## Results for crystals of space group P4/mmm: mean nearest-neighbour distance and density

This entry records the mean nearest-neighbour distance and density of 12 crystals of space group P4/mmm. The values came from PET-MAD-S 1.6 calculations run in UPET. The column for mean atomic mass came from the chemical formula alone, not from any calculation.

```
crystal,mean atomic mass (u),mean nearest-neighbour distance (Å),density (g/cm³)
Rb2CdPbCl6,70,2.8571,3.61
Cs3Tl2Cl5,98,3.4515,5.04
AlAg2F5,42,2.0084,5.10
NaSc2AgTe4,91,2.9410,5.63
GaAlN2,31,2.0643,5.88
BaSnSO2,64,2.3656,5.96
TeSe,103,2.9477,6.25
Ba2ZrNbO6,55,2.2317,6.43
BaAgO2,69,2.3076,6.86
TiPbSO2,64,2.2330,6.94
CoRuSi2,54,2.4325,7.87
AlCuPt2,120,2.6534,14.39
```

The mean nearest-neighbour distance was largest for Cs3Tl2Cl5 (3.4515 Å) and smallest for AlAg2F5 (2.0084 Å). In most cases, a crystal with a higher mean atomic mass also showed a larger mean nearest-neighbour distance. One case ran the other way: TiPbSO2, with the higher mean atomic mass (64 u against 54 u for CoRuSi2), had a mean nearest-neighbour distance of 2.2330 Å, smaller than the 2.4325 Å of CoRuSi2.